Density of states near the Fermi level, surface energy and work function for a set of films with (001) faces

For 8 films with (001) faces, the density of states near the Fermi level, surface energy and work function were calculated with PBEsol, using SIESTA. The values are collected below.

```
crystal        crystal structure    film  DOS within 0.2 eV of the Fermi level (states/eV per atom)  surface energy (J/m²)  work function (eV)
NiSi(001)                  P2_13   6.7 Å                                                        0.4                    1.3                 4.6
VO2(001)                P4_2/mnm   7.0 Å                                                        0.4                    1.6                 4.6
Al4Ni3(001)                 C2/m  13.5 Å                                                        0.5                    1.8                 4.2
TiSi2(001)                  Fddd   4.3 Å                                                        0.8                    2.2                 3.8
TiSi(001)                   Pnma  14.9 Å                                                        0.7                    2.8                 3.9
TiNiSi(001)                 Pnma   7.0 Å                                                        1.0                    3.0                 3.7
Co2Ni2Cu(001)               Immm  12.4 Å                                                        1.1                    3.4                 4.1
FeB(001)                    Pnma   4.0 Å                                                        0.4                    3.4                 4.8
```

Of the crystals in the table, FeB(001) has the largest work function, 4.8 eV, and TiNiSi(001) the smallest, 3.7 eV. Sorting by work function roughly sorts by density of states near the Fermi level as well, but in the opposite direction.

This does not hold for Co2Ni2Cu(001) against TiSi2(001). With 4.1 eV its work function is larger than the 3.8 eV of TiSi2(001), but its density of states near the Fermi level is higher: 1.1 states/eV per atom compared with 0.8 states/eV per atom. The 3 crystals that contain titanium have a mean work function of 3.8 eV, the others one of 4.5 eV.